# The volume per atom and minimum direct gap of crystals of four elements

For 8 crystals of four elements, the volume per atom and minimum direct gap were calculated with r2SCAN, using GPAW 26.7.0. The results are collected in the table that follows.

\begin{tabular}{lrr}
\hline
crystal & volume per atom (Å³) & minimum direct gap (eV) \\
\hline
BaPbPBr (Pmm2) & 44.937 & 1.20 \\
SrLi3InTe4 (P-43m) & 33.945 & 1.48 \\
ZnPbTeS (R3m) & 30.748 & 1.62 \\
MgZnPI (Pmm2) & 28.011 & 2.53 \\
Zn3HgSe2S2 (P3m1) & 22.640 & 1.21 \\
NaSiNO (R3m) & 16.580 & 0.30 \\
ScAu2BiO4 (P-3m1) & 15.959 & 2.22 \\
InCuNF (P3m1) & 15.116 & 0.34 \\
\hline
\end{tabular}

Within this set, volume per atom and minimum direct gap vary without an evident link.